### The shear modulus, elastic constant C33 and longitudinal speed of sound of crystals that contain tantalum from calculation

For 14 crystals that contain tantalum, the shear modulus, elastic constant C33 and longitudinal speed of sound listed in the table are results of calculations carried out with UPET at the PET-OMat-S level.

```json
[
  {"crystal": "TaSe4 (P4/mcc)", "shear modulus (GPa)": 30.3, "C33 (GPa)": 134.8, "longitudinal speed of sound (km/s)": 3.5},
  {"crystal": "TiTaAg2 (P4/mmm)", "shear modulus (GPa)": 42.0, "C33 (GPa)": 171.5, "longitudinal speed of sound (km/s)": 4.1},
  {"crystal": "Ta2Nb2WP5 (R-3m)", "shear modulus (GPa)": 56.6, "C33 (GPa)": 198.0, "longitudinal speed of sound (km/s)": 5.1},
  {"crystal": "HfTaC2 (P-4m2)", "shear modulus (GPa)": 60.5, "C33 (GPa)": 249.2, "longitudinal speed of sound (km/s)": 5.0},
  {"crystal": "Zr2TaC (P6_3/mmc)", "shear modulus (GPa)": 54.3, "C33 (GPa)": 254.8, "longitudinal speed of sound (km/s)": 4.9},
  {"crystal": "Ti2Ta2Co5Ni (P4mm)", "shear modulus (GPa)": 64.7, "C33 (GPa)": 273.0, "longitudinal speed of sound (km/s)": 5.1},
  {"crystal": "Ba2TaRuO6 (P4/mmm)", "shear modulus (GPa)": 87.7, "C33 (GPa)": 289.6, "longitudinal speed of sound (km/s)": 5.9},
  {"crystal": "Ta3Mo2 (I4/mmm)", "shear modulus (GPa)": 56.0, "C33 (GPa)": 328.0, "longitudinal speed of sound (km/s)": 4.5},
  {"crystal": "Ta2NbMo3 (P4/mmm)", "shear modulus (GPa)": 58.2, "C33 (GPa)": 345.1, "longitudinal speed of sound (km/s)": 4.9},
  {"crystal": "TaNi6Si3Ge3 (P-6m2)", "shear modulus (GPa)": 74.4, "C33 (GPa)": 351.3, "longitudinal speed of sound (km/s)": 5.6},
  {"crystal": "TaVN (P3m1)", "shear modulus (GPa)": 95.0, "C33 (GPa)": 393.9, "longitudinal speed of sound (km/s)": 5.7},
  {"crystal": "TaNbWSi6 (I4mm)", "shear modulus (GPa)": 131.2, "C33 (GPa)": 407.4, "longitudinal speed of sound (km/s)": 6.7},
  {"crystal": "TaNbCo9W (R3m)", "shear modulus (GPa)": 118.9, "C33 (GPa)": 423.9, "longitudinal speed of sound (km/s)": 5.8},
  {"crystal": "TaVC2 (R-3m)", "shear modulus (GPa)": 181.5, "C33 (GPa)": 483.7, "longitudinal speed of sound (km/s)": 7.1}
]
```

Taken together, the entries show the elastic constant C33 growing with the shear modulus in most cases, so that a higher shear modulus mostly goes with a higher elastic constant C33. A counterexample is provided by HfTaC2, whose shear modulus is higher than that of Ta3Mo2 (60.5 GPa against 56.0 GPa) while its elastic constant C33 is lower (249.2 GPa against 328.0 GPa). At one end of the range of elastic constants C33 stands TaVC2 with 483.7 GPa, at the other TaSe4 with 134.8 GPa.